The distance to the site's neighbours and change in volume per atom of point defects in crystals that contain cobalt

The distance to the site's neighbours and change in volume per atom of 9 point defects in crystals that contain cobalt are shown below. They were computed with UPET at the PET-MAD-S 1.6 level.

```
crystal    crystal structure                                           defect  mean distance to neighbours (Å)  change in volume (%)
InCo3PbS2               R-3m                       Zn-doped, cell of 28 atoms                           2.7054                -1.036
TaNb3Co8               P-4m2                       Ti-doped, cell of 24 atoms                           2.7773                -0.531
CoSi                   P2_13                       Ge-doped, cell of 32 atoms                           2.5452                 0.822
CoPdSi4               P4/mmm                                         12.5% Cu                           2.3946                 1.072
Nb2Co3Ru3              P-4m2                                         16.7% Au                           2.7010                 1.219
ThCoSi3                 I4mm                       As-doped, cell of 25 atoms                           2.3159                 1.482
Ti4Co7Ge6              Im-3m                                         8.33% Sb                           2.4794                 1.765
CoNiSi4               P4/mmm  12.5% As, −1% biaxial strain in the (001) plane                           2.3278                 2.185
Al3Co             Cu3Au type                       Pb-doped, cell of 32 atoms                           2.8007                 3.472
```

Of the crystals in the table, Pb-doped Al3Co has the largest change in volume per atom, at 3.472 %. Zn-doped InCo3PbS2 has the smallest, at -1.036 %. In this table, the change in volume per atom and the distance to the site's neighbours show no clear relation.